## Crystals that contain titanium: densities of states near the Fermi level

Below are 15 crystals that contain titanium. The columns give their densities of states near the Fermi level. These values come from revPBE calculations in FLEUR MaX-R8.1. The geometry of each crystal was first relaxed with PBE. The column for mean atomic mass needs no calculation. It follows directly from the formula.

\begin{tabular}{lrr}
\hline
crystal & mean atomic mass (u) & DOS within 0.2 eV of the Fermi level (states/eV per atom) \\
\hline
HfTiN2 (P-6m2) & 64 & 0.28 \\
HfTiCN (P4/mmm) & 63 & 0.29 \\
HfTi3Si3Ge (Pm) & 60 & 0.30 \\
TiSi2 (Fddd) & 35 & 0.37 \\
Ti2CN (P-3m1) & 30 & 0.42 \\
Sr2TiIrO6 (I4/m) & 51 & 0.47 \\
ZrTi2MoN4 (R3m) & 42 & 0.47 \\
Ti2ZnN2 (P4mm) & 38 & 0.51 \\
Ti2HgN2 (P4mm) & 65 & 0.51 \\
TiTaSi2 (Cmmm) & 71 & 0.54 \\
TiSi (Cmmm) & 38 & 0.59 \\
Sr2TiRuO6 (I4/m) & 42 & 0.60 \\
Ti3VSi2Ge2 (Pmmm) & 49 & 0.67 \\
TiVSi2 (Pmmm) & 39 & 0.70 \\
LuTiSi (P4/nmm) & 84 & 0.88 \\
\hline
\end{tabular}

The density of states near the Fermi level ranges from 0.28 states/eV per atom to 0.88 states/eV per atom. The low end is HfTiN2. The high end is LuTiSi. Knowing the density of states near the Fermi level does not help to predict the mean atomic mass for these crystals.